## Calculated maximum zone-centre phonon frequency without LO shift, c-axis phonon-limited resistivity at 300 K and c-axis Drude plasma energy of crystals that contain copper

This table gives maximum zone-centre phonon frequency without LO shift, c-axis phonon-limited resistivity at 300 K and c-axis Drude plasma energy for 13 crystals that contain copper. The values are not measured. They were calculated with PBEsol, using the unnamed plane-wave code.

| crystal | structure | max. phonon at Γ, no LO shift (cm⁻¹) | c-axis phonon-limited resistivity at 300 K (μΩ cm) | c-axis Drude plasma energy (eV) |
|---|---|---|---|---|
| NiCu2Pt | P4/mmm | 254 | 7 | 5.269 |
| Al4CuIr | I422 | 347 | 25 | 4.876 |
| TaCo2Cu | P4/mmm | 268 | 10 | 2.587 |
| AlNiCu | P3m1 | 347 | 6 | 6.859 |
| AlCuAu2 | I-4m2 | 227 | 15 | 5.398 |
| Al3NiCu2 | P4/mmm | 351 | 9 | 6.463 |
| InNi2Cu | I4/mmm | 253 | 3 | 7.417 |
| InCu2Sn | P-6m2 | 228 | 8 | 6.879 |
| TiCu2Ag | I-4m2 | 260 | 61 | 2.836 |
| AlCuAg2 | P3m1 | 303 | 7 | 6.964 |
| CuPt2 | I4/mmm | 233 | 12 | 5.358 |
| CuAu | P4/mmm | 202 | 3 | 8.353 |
| In3NiCu | P3m1 | 213 | 9 | 4.844 |

The c-axis Drude plasma energy does not follow the maximum zone-centre phonon frequency without LO shift in any clear way for these crystals. The maximum zone-centre phonon frequency without LO shift is highest for Al3NiCu2, at 351 cm⁻¹, and lowest for CuAu, at 202 cm⁻¹. If we take the 5 crystals that contain aluminium, their average maximum zone-centre phonon frequency without LO shift is 315 cm⁻¹. The remaining crystals average 239 cm⁻¹.